Calculations with MACE-MPA-0+D3(BJ), run in MACE 0.3.16, provide the mean nearest-neighbour distance and density of the 8 crystals of space group P-4m2 that contain oxygen below. The formula of each crystal fixes its mean atomic mass, so this column is not a calculated result.

```
crystal    mean atomic mass (u)  mean nearest-neighbour distance (Å)  density (g/cm³)
ZnHgO2                    74.49                               2.0659             8.35
NbBiO4                    60.98                               2.1801             8.27
HfGeO4                    52.52                               1.9394             8.27
ScTaO4                    48.32                               2.0297             7.63
Zr2HfTiO8                 44.73                               2.0348             6.72
ZnCdO2                    52.45                               2.0513             6.14
NbGaO4                    37.77                               1.9396             5.99
CaZnO2                    34.36                               2.0833             4.38
```

Knowing the mean nearest-neighbour distance of a crystal here says little about its mean atomic mass.